Maximum atomic spin moment, degree of spin polarisation near the Fermi level and volume per atom of crystals of space group I4/mmm

Using PBE in VASP, we obtained the maximum atomic spin moment, degree of spin polarisation near the Fermi level and volume per atom of 6 crystals of space group I4/mmm. The table shows them. PBE tends to overestimate volumes slightly. This makes the densities slightly too low.

| crystal | max. spin moment of an atom (μB) | degree of spin polarisation (%) | volume per atom (Å³) |
|---|---|---|---|
| GdCo2Si2 | 6.797 | 10 | 14.879 |
| FePd3 | 3.257 | 47 | 14.680 |
| Fe2NiPt | 2.789 | 47 | 12.689 |
| SmFe2Sb2 | 5.529 | 49 | 21.724 |
| PrRu2Si2 | 1.939 | 59 | 17.260 |
| Sc2MnS4Cl2 | 3.349 | 93 | 28.626 |

Sc2MnS4Cl2 has the largest volume per atom, 28.626 Å³. Fe2NiPt has the smallest volume per atom, 12.689 Å³. The degree of spin polarisation near the Fermi level largely follows the volume per atom. Crystals with a larger volume per atom mostly show a higher degree of spin polarisation near the Fermi level. An exception is GdCo2Si2. Its volume per atom of 14.879 Å³ is larger than the 12.689 Å³ of Fe2NiPt. Its degree of spin polarisation near the Fermi level of 10 % is lower than the 47 % of Fe2NiPt. With similar volumes per atom of 14.879 Å³ and 14.680 Å³, GdCo2Si2 and FePd3 still differ in degree of spin polarisation near the Fermi level, at 10 % and 47 %.